### Table of distance to the site's neighbours, substitution energy and change in volume per atom for manganese-doped crystals

This log entry collects the distance to the site's neighbours, substitution energy and change in volume per atom of 11 manganese-doped crystals, calculated at the MACE-MPA-0 level in MACE.

| crystal | crystal structure | defect | mean distance to neighbours (Å) | substitution energy (eV) | change in volume (%) |
|---|---|---|---|---|---|
| ZrRu | CsCl type | Mn-doped, cell of 32 atoms | 2.83 | 1.5 | -1.5 |
| HfTiSi2Ge2 | F222 | Mn-doped, cell of 36 atoms | 2.78 | 1.6 | -0.3 |
| WSi2 | I4/mmm | Mn-doped, cell of 27 atoms | 2.57 | 0.4 | -1.2 |
| GeSn | R-3m | Mn-doped, cell of 28 atoms | 2.56 | 1.2 | -3.0 |
| Ni5Pt3Si8 | Pm | Mn-doped, cell of 32 atoms | 2.55 | 0.3 | 0.0 |
| CrAlCo2 | Heusler | Mn-doped, cell of 32 atoms | 2.49 | -0.5 | 0.0 |
| FeS2 | Pa-3 | Mn-doped, cell of 24 atoms | 2.29 | -0.1 | 0.6 |
| ZrHfTiN3 | P3m1 | Mn-doped, cell of 24 atoms | 2.23 | 3.2 | 0.7 |
| TiTaNbC3 | P3m1 | Mn-doped, cell of 24 atoms | 2.18 | 3.1 | -0.6 |
| GaAlN2 | P3m1 | Mn-doped, cell of 48 atoms | 2.01 | 3.2 | 0.7 |
| Ni3C | R-3c | Mn-doped, cell of 32 atoms | 1.94 | -0.2 | 0.5 |

On the whole, change in volume per atom and distance to the site's neighbours move in opposite directions. Where the change in volume per atom is larger, the distance to the site's neighbours is mostly smaller. Not every pair follows the tendency. The change in volume per atom of Mn-doped Ni5Pt3Si8 is larger than that of Mn-doped TiTaNbC3 (0.0 % versus -0.6 %), while its distance to the site's neighbours of 2.55 Å is larger than the 2.18 Å of Mn-doped TiTaNbC3.